**Calculated density of states near the Fermi level and outward shift of the neighbours for point defects in crystals that contain platinum**

Listed are 9 point defects in crystals that contain platinum with their density of states near the Fermi level and outward shift of the neighbours, as calculated in the unnamed code with r2SCAN.

| crystal | crystal structure | defect | DOS within 0.4 eV of the Fermi level (states/eV per atom) | mean outward shift of neighbours (Å) |
|---|---|---|---|---|
| GaPt5P | P4/mmm | Ga-on-Pt antisite (11-fold site), cell of 28 atoms | 0.314 | 0.214 |
| PtBi2 | P31m | Bi vacancy (site 3 of 3), cell of 26 atoms | 0.418 | 0.100 |
| SrPtSb | P-6m2 | Sb-on-Pt antisite, +0.75% biaxial strain in the (0001) plane, cell of 24 atoms | 0.396 | 0.093 |
| NbCo4Pt | F-43m | Pt-on-Co antisite, cell of 24 atoms | 0.946 | 0.079 |
| TiPt | Pmma | Ti-on-Pt antisite, cell of 32 atoms | 0.869 | 0.052 |
| PtRu2 | Immm | Pt-on-Ru antisite, cell of 27 atoms | 0.860 | 0.034 |
| Pt2SiGe | P2_1/m | Si vacancy, cell of 31 atoms | 0.244 | 0.010 |
| Ga3Pt2 | P-3m1 | Ga vacancy (6-fold site), cell of 29 atoms | 0.226 | 0.004 |
| Au3Pt5 | I4/mmm | Pt-on-Au antisite (next to 4 Au and 8 Pt), cell of 32 atoms | 0.873 | -0.017 |

The highest density of states near the Fermi level was found for the Pt-on-Co antisite in NbCo4Pt, at 0.946 states/eV per atom. The lowest density of states near the Fermi level was that of the Ga vacancy in Ga3Pt2, at 0.226 states/eV per atom. In this set, outward shift of the neighbours and density of states near the Fermi level appeared unrelated.